This table holds calculated defect formation energy, maximum shift of a host atom and outward shift of the neighbours for 13 antimony vacancies. The calculations were done in UPET at the PET-OMAD-S level.

| crystal | crystal structure | defect | defect formation energy (eV) | max. shift of a host atom (Å) | mean outward shift of neighbours (Å) |
|---|---|---|---|---|---|
| YSb | rock salt | Sb vacancy, cell of 31 atoms | 0.8 | 0.1 | 0.058 |
| HgPd2Sb | Heusler | Sb vacancy, cell of 31 atoms | 1.1 | 0.2 | 0.114 |
| La5Sb3 | P6_3/mcm | Sb vacancy, cell of 31 atoms | 3.0 | 0.3 | -0.005 |
| BaHfBiSb | R3m | Sb vacancy, cell of 27 atoms | 2.8 | 0.4 | 0.422 |
| AlAuSb4O12 | P2/m | Sb vacancy (site 1 of 2), cell of 35 atoms | 5.0 | 0.5 | 0.088 |
| GeSb2Te2Se2 | – | Sb vacancy (next to 6 Te), sheet, cell of 27 atoms | 0.6 | 0.5 | -0.226 |
| GeSnSb2Te5 | Cm | Sb vacancy (site 1 of 2), cell of 35 atoms | 0.7 | 0.6 | 0.020 |
| In4BSb3As2 | R3m | Sb vacancy (next to 4 In), cell of 29 atoms | 1.1 | 0.6 | -0.406 |
| Al3SbAs2 | I-4m2 | Sb vacancy, cell of 29 atoms | 2.3 | 0.6 | -0.484 |
| AlBSb2 | R3m | Sb vacancy (next to 3 Al and 1 B), cell of 27 atoms | 0.9 | 0.6 | -0.327 |
| AlGaInSb3 | Cm | Sb vacancy (next to 1 Al, 1 Ga and 2 In), cell of 35 atoms | 2.3 | 0.7 | -0.077 |
| AlGa2InSb4 | Pmm2 | Sb vacancy (next to 2 Ga and 2 In), −1.6% biaxial strain in the (001) plane, cell of 31 atoms | 2.2 | 0.7 | -0.143 |
| Sr3Zn4Sb4 | Immm | Sb vacancy (6-fold site), cell of 32 atoms | -0.2 | 1.7 | -0.644 |

- Of the crystals in the table, the Sb vacancy in BaHfBiSb has the largest outward shift of the neighbours (0.422 Å) and the Sb vacancy in Sr3Zn4Sb4 the smallest (-0.644 Å).
- There is a tendency for the maximum shift of a host atom to be smaller when the outward shift of the neighbours is larger.
- The tendency does not hold for the Sb vacancy in BaHfBiSb and the Sb vacancy in YSb. With 0.422 Å against 0.058 Å, the Sb vacancy in BaHfBiSb has the larger outward shift of the neighbours, but with 0.4 Å against 0.1 Å, its maximum shift of a host atom is larger.

For the defects, two conventions apply: they are neutral, and atoms are exchanged with the pure elements.